Using Quantum ESPRESSO 7.5 with PBEsol, we computed the density, band gap, volume per atom and effective electron mass of 8 crystals that contain nitrogen, and the table reports the results.

| crystal | density (g/cm³) | band gap (eV) | volume per atom (Å³) | electron mass (mₑ) |
|---|---|---|---|---|
| In2BN3 (Cmc2_1) | 6.929 | 0.970 | 11.28 | 0.2 |
| AlIn3N4 (Pc) | 6.337 | 0.431 | 14.00 | 0.1 |
| Sc2AlIn3N6 (Cm) | 5.366 | 1.227 | 14.07 | 0.2 |
| BaSrNF (R3m) | 5.242 | 1.516 | 20.43 | 0.7 |
| GaB2N3 (Imm2) | 4.983 | 2.769 | 7.41 | 0.4 |
| Ti2SeN2 (Cmc2_1) | 3.701 | 0.846 | 18.19 | 0.9 |
| LiMg4B3N6 (Im-3m) | 2.526 | 1.271 | 10.36 | 0.3 |
| Li4PC2N3 (Amm2) | 1.442 | 2.109 | 14.36 | 0.7 |

Of all entries, Ti2SeN2 shows the largest effective electron mass and AlIn3N4 the smallest, at 0.9 mₑ and 0.1 mₑ respectively. As a rule, though not without exceptions, the crystals with the higher densities show the smaller effective electron masses. BaSrNF runs against this trend. Its density is higher than that of LiMg4B3N6 (5.242 g/cm³ against 2.526 g/cm³), yet its effective electron mass is larger (0.7 mₑ against 0.3 mₑ).

It is known that PBEsol usually gives band gaps smaller than those measured.